This memo covers 14 crystals that contain antimony. Their elastic constant C11, band gap and volume per atom were calculated with the unnamed code using r2SCAN, and the results are tabulated below.

```
crystal      structure  C11 (GPa)  band gap (eV)  volume per atom (Å³)
Li2NbSbO6          R-3      288.1           3.43                  10.5
MgSb2O6       P4_2/mnm      254.5           2.12                  11.2
AlB2Sb2As         P3m1      188.9           0.90                  19.8
LaPtSb           P-6m2      170.6           0.00                  25.6
MnNi2Sb        Heusler      154.1           0.00                  13.7
Gd4BiSbO4       P4/mmm      134.8           0.00                  20.6
Ga4SbAs2P        P-42m      112.8           0.54                  23.5
AlGa3Sb4         P-4m2      105.6           0.69                  29.0
In5Sb2P3         I-4m2      100.7           0.19                  29.3
BaSr2CaSb2O       I4mm       82.9           1.27                  31.3
Zn3Sb2P4         P-43m       80.0           0.00                  23.6
InAuSb2          P-4m2       74.3           0.00                  32.1
In4GeSb2Se       I-42m       63.5           0.00                  32.5
Ge3Sb4           Fd-3m       53.9           0.00                  28.5
```

Of the crystals listed, Li2NbSbO6 has the highest elastic constant C11 (288.1 GPa) and Ge3Sb4 the lowest (53.9 GPa). The data suggest that the volume per atom is generally smaller for crystals with a higher elastic constant C11. AlGa3Sb4 and Zn3Sb2P4 are an exception: the elastic constant C11 of AlGa3Sb4 is higher (105.6 GPa against 80.0 GPa), but its volume per atom of 29.0 Å³ is larger than that of Zn3Sb2P4 (23.6 Å³). For the 4 entries that contain oxygen, the mean elastic constant C11 is 190.1 GPa. The remaining entries have a mean of 110.4 GPa.